Here are the calculated Poisson's ratio, density and transverse speed of sound of 8 crystals that contain tin. Method: r2SCAN, run in the unnamed code.

```
crystal,structure,Poisson's ratio,density (g/cm³),transverse speed of sound (km/s)
Si7Sn,Pm,0.221,3.0,4.4
Zn2SiSnP4,I-4,0.247,4.0,3.5
CdSnAsP,Cc,0.294,5.2,2.3
MgZnSn4O10,Amm2,0.325,5.8,3.3
KLaSn2O6,Pmm2,0.262,6.3,3.9
Sc4Au4Ge3Sn,P-43m,0.305,8.7,2.3
MnRu5Sn6,C2/m,0.297,9.0,2.7
PdPtSn2,P-3m1,0.361,11.1,1.9
```

In most cases, the crystal with the higher Poisson's ratio also has the higher density. MgZnSn4O10 and MnRu5Sn6 break the trend. With 0.325, the Poisson's ratio of MgZnSn4O10 is higher than the 0.297 of MnRu5Sn6. The density of MgZnSn4O10 is lower, though: 5.8 g/cm³ against 9.0 g/cm³.